Density, volume per atom and minimum direct gap of crystals that contain gallium from calculation

We calculated the density, volume per atom and minimum direct gap of 19 crystals that contain gallium using r2SCAN as implemented in VASP, and the results are collected in the following table. The mean atomic mass is not a calculated result but follows directly from the chemical formula.

| crystal | density (g/cm³) | volume per atom (Å³) | mean atomic mass (u) | minimum direct gap (eV) |
|---|---|---|---|---|
| GaIn3Te4 (I422) | 5.958 | 32.2 | 115.6 | 0.4 |
| Ga4SbAs3 (Pmm2) | 5.365 | 24.2 | 78.2 | 0.4 |
| Al3GaFe2 (C2) | 5.796 | 12.5 | 43.7 | 0.7 |
| GaIn3P4 (P3m1) | 4.587 | 24.4 | 67.3 | 0.8 |
| GaIn3N4 (R-3m) | 8.232 | 11.9 | 58.8 | 0.8 |
| Al2GaSb2P (Imm2) | 4.227 | 26.1 | 66.4 | 0.9 |
| ScAl2GaN4 (P4/mmm) | 4.924 | 9.5 | 28.1 | 1.2 |
| AlGa4As5 (Imm2) | 4.961 | 22.8 | 68.0 | 1.2 |
| Ga3InN4 (I-42m) | 6.370 | 12.4 | 47.5 | 1.4 |
| GaInBN3 (Imm2) | 6.237 | 10.5 | 39.6 | 1.4 |
| Al2Ga2InP5 (R3m) | 3.595 | 21.4 | 46.3 | 1.6 |
| Al4GaInAs6 (C222) | 4.335 | 23.7 | 61.8 | 1.7 |
| Al2Ga3InP6 (Cm) | 3.686 | 21.2 | 47.0 | 1.7 |
| AlGa2P3 (P6_3mc) | 3.530 | 20.3 | 43.2 | 2.0 |
| Al2GaInN4 (Amm2) | 5.148 | 11.9 | 36.8 | 2.1 |
| Al2Ga3P5 (R3m) | 3.414 | 20.3 | 41.8 | 2.2 |
| AlGa2N3 (P-3m1) | 6.391 | 9.0 | 34.7 | 3.2 |
| YGaO3 (C2/m) | 5.489 | 12.5 | 41.3 | 4.1 |
| Li4AlGa3O8 (P1) | 3.844 | 10.6 | 24.5 | 4.4 |

The mean atomic mass of Al2Ga3P5 (41.8 u) is close to that of YGaO3 (41.3 u), yet the two differ markedly in minimum direct gap, with 2.2 eV against 4.1 eV. A smaller minimum direct gap is mostly found in crystals whose mean atomic mass is higher. For AlGa2P3 and ScAl2GaN4 the tendency does not hold. With 43.2 u, the mean atomic mass of AlGa2P3 is higher than the 28.1 u of ScAl2GaN4, yet its minimum direct gap, 2.0 eV, is larger than 1.2 eV.